Table of maximum gap near the Fermi level and maximum atomic spin moment for point defects in crystals that contain germanium

Below are the maximum gap near the Fermi level and maximum atomic spin moment of 9 point defects in crystals that contain germanium. These were computed, not measured. We used LDA as run in GPAW. A prior relaxation with r2SCAN supplied the crystal structures.

```
crystal,crystal structure,defect,max. gap near the Fermi level (eV),max. spin moment of an atom (μB)
Si2GeSnO8,P1,"Al-doped, cell of 24 atoms",2.954,0.19
Si3Ge3N8,C2,"In-doped, cell of 28 atoms",2.343,0.17
Ge2SiN4,I-42d,"In-doped, cell of 28 atoms",2.152,0.06
Hf2GeSnO8,Pmmm,"Hf vacancy (site 2 of 3), cell of 23 atoms",1.981,0.37
Si3Ge2SnN8,C2,"Si vacancy (site 2 of 2), cell of 27 atoms",1.622,0.30
SiGe5N8,I-4,"Ge vacancy (site 1 of 2), cell of 27 atoms",1.562,0.27
Si2GeN4,Imma,"C-doped, cell of 28 atoms",0.941,0.18
MnGeO3,R-3,"Au-doped, cell of 40 atoms",0.811,4.24
GeTe,R3m,"V-doped, cell of 32 atoms",0.305,2.40
```

The largest maximum gap near the Fermi level belonged to Al-doped Si2GeSnO8. It came to 2.954 eV. The smallest belonged to V-doped GeTe, at 0.305 eV. A larger maximum gap near the Fermi level generally went with a smaller maximum atomic spin moment. This was a tendency, not a strict rule. Compare the Hf vacancy in Hf2GeSnO8 with C-doped Si2GeN4. The maximum gap near the Fermi level of the Hf vacancy in Hf2GeSnO8 was 1.981 eV, that of C-doped Si2GeN4 was 0.941 eV. The maximum atomic spin moment came to 0.37 μB and 0.18 μB. So the maximum atomic spin moment of the Hf vacancy in Hf2GeSnO8 was larger, against the tendency. The 6 crystals that contain silicon had a mean maximum gap near the Fermi level of 1.929 eV. The others averaged 1.032 eV.